# Minimum direct gap and surface energy of films with (110) faces

The following minimum direct gap and surface energy values were obtained from Quantum ESPRESSO calculations with PBE. The set comprised 13 films with (110) faces.

| crystal | crystal structure | film | minimum direct gap (eV) | surface energy (J/m²) |
|---|---|---|---|---|
| Cs3K2Cl5(110) | P4/mmm | 5.7 Å | 4.23 | 0.1 |
| MgCO3(110) | Pnma | 9.4 Å | 3.86 | 0.6 |
| CsH(110) | CsCl type | 16.3 Å | 2.74 | 0.2 |
| SiS2(110) | I-42d | 6.0 Å | 2.30 | 0.6 |
| Li3PSe2S2(110) | Fmm2 | 14.4 Å | 2.15 | 0.3 |
| Zn3SO2(110) | Cmc2_1 | 5.2 Å | 2.01 | 0.5 |
| In2Ge2O7(110) | C2/m | 15.9 Å | 1.64 | 0.8 |
| ScAl2GaN4(110) | P4mm | 8.6 Å | 1.09 | 0.9 |
| InP(110) | zinc blende | 16.9 Å | 0.88 | 0.6 |
| Sc2AlN3(110) | I4/mmm | 11.0 Å | 0.74 | 1.0 |
| AlN(110) | rock salt | 7.2 Å | 0.70 | 3.2 |
| LiCdAs(110) | half-Heusler | 8.9 Å | 0.51 | 0.5 |
| TiPtSi(110) | half-Heusler | 10.4 Å | 0.15 | 2.1 |

In most cases, the crystals with the larger minimum direct gap showed the lower surface energy. Against the tendency, In2Ge2O7(110) shows a larger minimum direct gap than LiCdAs(110) (1.64 eV vs. 0.51 eV), while its surface energy is higher (0.8 J/m² vs. 0.5 J/m²).

Comparing MgCO3(110) with Li3PSe2S2(110) gave one more exception. For MgCO3(110), the minimum direct gap was larger (3.86 eV as opposed to 2.15 eV), whereas the surface energy was higher (0.6 J/m² as opposed to 0.3 J/m²). Cs3K2Cl5(110) came out with the largest minimum direct gap, 4.23 eV. At the other end, TiPtSi(110) gave 0.15 eV. The mean minimum direct gap was 0.84 eV among the 3 crystals that contain aluminium and 2.05 eV among the rest.